# Computed mean nearest-neighbour distance, band gap, effective electron mass and formation energy for a set of crystals that contain oxygen

Calculated values of mean nearest-neighbour distance, band gap, effective electron mass and formation energy are given for 10 crystals that contain oxygen. All calculations were carried out in the unnamed code at the r2SCAN level.

```
crystal	structure	mean nearest-neighbour distance (Å)	band gap (eV)	electron mass (mₑ)	formation energy (eV/atom)
SnSiO4	P6_3mc	1.66	3.760	0.508	-2.1420
ZrSnO3	P4mm	2.09	1.629	0.337	-2.5907
BaTaAlPbO6	F-43m	2.13	3.876	0.473	-2.8631
SrCaHfSnO6	Pmmm	2.20	4.368	0.355	-2.9804
SnSiO4	C2/m	1.69	3.373	0.555	-2.1738
MoSeO6	Cmmm	1.79	0.515	0.403	-1.0507
BaHfTi2O7	Imma	2.02	2.993	0.958	-3.3078
LaScO3	cubic perovskite	2.19	3.290	0.758	-3.6555
BaSrZr2O6	Pmm2	2.24	3.811	0.527	-3.5734
HfSi3O8	C222	1.80	5.380	1.924	-2.8924
```

- An inverse relation between formation energy and mean nearest-neighbour distance is observed: a higher formation energy mostly goes with a smaller mean nearest-neighbour distance.
- Compare ZrSnO3 and HfSi3O8: the formation energy is higher for ZrSnO3 (-2.5907 eV/atom against -2.8924 eV/atom), whereas the mean nearest-neighbour distance of ZrSnO3 is larger (2.09 Å against 1.80 Å). This does not follow the tendency.
- The mean nearest-neighbour distances range from 1.66 Å for SnSiO4 (P6_3mc) to 2.24 Å for BaSrZr2O6.